## Values of density, mean nearest-neighbour distance and band gap for a set of crystals that contain rubidium

For 14 crystals that contain rubidium, I calculated the density, mean nearest-neighbour distance and band gap with r2SCAN in VASP, and the results are in the table below. Whether all of these crystals can be made is not something these calculations tell us. Some are known only on paper.

| crystal | structure | density (g/cm³) | mean nearest-neighbour distance (Å) | band gap (eV) |
|---|---|---|---|---|
| Rb3NaH4 | Fmm2 | 2.42 | 2.5877 | 3.074 |
| Rb2ZrCl6 | Fm-3m | 2.98 | 2.7231 | 4.020 |
| Cs2RbKS6 | Cm | 3.03 | 2.5897 | 1.735 |
| CsRbS3 | Cmc2_1 | 3.19 | 2.6021 | 1.726 |
| Rb2Sr8Si3S5 | Fmm2 | 3.26 | 2.8613 | 0.000 |
| RbKMg2F6 | Fm-3m | 3.69 | 2.1724 | 8.327 |
| Rb3Bi | P6_3/mmc | 3.90 | 3.7426 | 0.000 |
| Rb2Ni3S4 | Fmmm | 3.93 | 2.4653 | 0.996 |
| CsRb3Pt2Cl12 | P-4m2 | 3.94 | 2.6044 | 2.144 |
| Rb5Cd2As3 | I4/mmm | 4.40 | 3.2778 | 0.000 |
| CsRbAgBiF6 | F-43m | 5.35 | 2.4758 | 2.986 |
| RbIn3Se2 | P6/mmm | 5.53 | 3.1710 | 0.000 |
| CsRbAu2 | P4/mmm | 6.87 | 3.6353 | 0.652 |
| RbBi2 | cubic Laves | 7.45 | 3.6063 | 0.000 |

Broadly speaking, a crystal with a larger mean nearest-neighbour distance has a smaller band gap, but the pattern is not strict. Rb2ZrCl6 doesn't follow this. Its mean nearest-neighbour distance is larger than that of Rb2Ni3S4 (2.7231 Å against 2.4653 Å), yet its band gap, 4.020 eV, is larger than the 0.996 eV of Rb2Ni3S4.